Listed are 10 sheets that contain chlorine with their net spin moment per atom and ionisation energy, each calculated with r2SCAN in VASP. All structures used here had previously been relaxed with PBEsol.

| crystal | net moment per atom (μB) | ionisation energy (eV) |
|---|---|---|
| NiCl2O8 | 0.182 | 8.681 |
| CuCl2 | 0.333 | 7.004 |
| VCl3 | 0.500 | 6.453 |
| TiMnCl6 | 0.625 | 6.758 |
| VCrCl6 | 0.625 | 6.588 |
| MgFeBr3Cl | 0.667 | 5.599 |
| VClO | 0.667 | 5.650 |
| CrCl3 | 0.750 | 7.279 |
| MnCdCl4 | 0.833 | 6.906 |
| FeClO | 1.667 | 6.854 |

No crystal in the table exceeds the ionisation energy of NiCl2O8 (8.681 eV), and none falls below that of MgFeBr3Cl (5.599 eV). No evident pattern links the ionisation energy to the net spin moment per atom among these crystals. Although the ionisation energy of TiMnCl6 (6.758 eV) is close to that of FeClO (6.854 eV), their net spin moment per atom differs clearly: 0.625 μB against 1.667 μB.